The following table gives the band gap, effective electron mass and effective hole mass of 17 crystals that contain germanium, as calculated with GLLB-SC in GPAW. The crystal structures had been relaxed beforehand with PBE. The mean atomic mass required no calculation of the crystal and was obtained from the formula alone.

| crystal | mean atomic mass (u) | band gap (eV) | electron mass (mₑ) | hole mass (mₑ) |
|---|---|---|---|---|
| SiGeC14 (Imm2) | 16.80 | 2.34 | 0.6 | 0.48 |
| SiGeO4 (P2_1/c) | 27.45 | 4.83 | 0.4 | 1.49 |
| Si2GeC3 (P6_3mc) | 27.47 | 3.22 | 0.5 | 0.55 |
| Si3GeC2 (C222_1) | 30.15 | 0.88 | 0.3 | 0.42 |
| SiGe3O8 (Immm) | 31.16 | 3.87 | 0.3 | 1.56 |
| GeSiC2 (P6_3mc) | 31.18 | 3.02 | 0.4 | 0.58 |
| Si13Ge3 (Cm) | 36.44 | 1.01 | 0.3 | 0.21 |
| Si14GeSn (P-42m) | 36.53 | 0.64 | 0.3 | 0.22 |
| HfTi2GeO8 (Imm2) | 39.57 | 3.50 | 1.0 | 2.51 |
| Sc2GeS4 (I-4m2) | 41.54 | 0.99 | 0.5 | 0.18 |
| Si7GeSn2 (Cm) | 50.66 | 0.62 | 0.3 | 0.18 |
| Si3Ge3SnC (Cm) | 54.11 | 0.45 | 0.3 | 0.18 |
| MgGeSe2 (P3m1) | 63.72 | 0.93 | 0.1 | 0.13 |
| Ge2SeS (Pmm2) | 64.07 | 0.33 | 0.1 | 0.12 |
| GePSe3 (P2_1/c) | 68.10 | 2.58 | 0.8 | 1.19 |
| CsGeI2Br (Pmmm) | 107.85 | 2.70 | 0.2 | 0.41 |
| ZrPtGe (half-Heusler) | 119.64 | 1.49 | 0.9 | 0.34 |

The largest band gap in the table was found for SiGeO4 (4.83 eV), the smallest for Ge2SeS (0.33 eV). A tendency was apparent for the band gap to be larger in crystals whose effective hole mass was larger. This did not hold for Si3GeC2 and Si13Ge3. The effective hole mass of Si3GeC2, 0.42 mₑ, exceeded that of Si13Ge3, 0.21 mₑ, but the band gap of Si3GeC2 was smaller, at 0.88 eV against 1.01 eV. Si14GeSn and Sc2GeS4 also departed from the tendency: the effective hole mass of Si14GeSn was larger (0.22 mₑ compared with 0.18 mₑ), but its band gap (0.64 eV) was smaller than the band gap of Sc2GeS4 (0.99 eV). A mean band gap of 4.07 eV was found for the 3 crystals that contain oxygen, and one of 1.51 eV for the rest.

The calculations themselves did not show that all the crystals were attainable, and some were known only as theoretical structures.